# Survey of electron affinity, band gap and ionisation energy across films with (010) faces that contain phosphorus

The table below gives the electron affinity, band gap and ionisation energy of 9 films with (010) faces that contain phosphorus, calculated with HSE06@PBE in GPAW. Prior to these calculations, all structures had been relaxed using r2SCAN.

\begin{tabular}{lrrrrr}
\hline
crystal & crystal structure & film & electron affinity (eV) & band gap (eV) & ionisation energy (eV) \\
\hline
Ba3P4(010) & Fdd2 & 13.8 Å & 2.071 & 1.042 & 3.113 \\
Al2Ga2AsP3(010) & Cm & 5.9 Å & 4.761 & 1.157 & 5.918 \\
Al2GaAs2P(010) & Imm2 & 5.9 Å & 4.618 & 1.173 & 5.791 \\
Al2In3As3P2(010) & Cm & 6.2 Å & 4.448 & 1.237 & 5.685 \\
Al6SbAs3P2(010) & Cm & 6.1 Å & 4.152 & 1.554 & 5.706 \\
Ga3As2P(010) & Imm2 & 11.8 Å & 3.772 & 1.591 & 5.364 \\
AlGa3As2P2(010) & Cm & 7.9 Å & 3.826 & 1.837 & 5.663 \\
In4AsP3(010) & Cm & 8.4 Å & 3.703 & 1.964 & 5.668 \\
GaIn3P4(010) & Cm & 10.2 Å & 3.661 & 2.035 & 5.695 \\
\hline
\end{tabular}

The electron affinity ranges from 2.071 eV for Ba3P4(010) up to 4.761 eV for Al2Ga2AsP3(010). Taken as a whole, the table suggests that a larger electron affinity usually accompanies a higher ionisation energy.

One departure from the trend involves GaIn3P4(010) and AlGa3As2P2(010). The ionisation energy is 5.695 eV for GaIn3P4(010) and 5.663 eV for AlGa3As2P2(010), whereas the electron affinity is 3.661 eV and 3.826 eV respectively, so the electron affinity of GaIn3P4(010) is smaller despite its higher ionisation energy. Averaged over the 5 crystals that contain aluminium, the electron affinity is 4.361 eV. For the remaining crystals the average is 3.302 eV.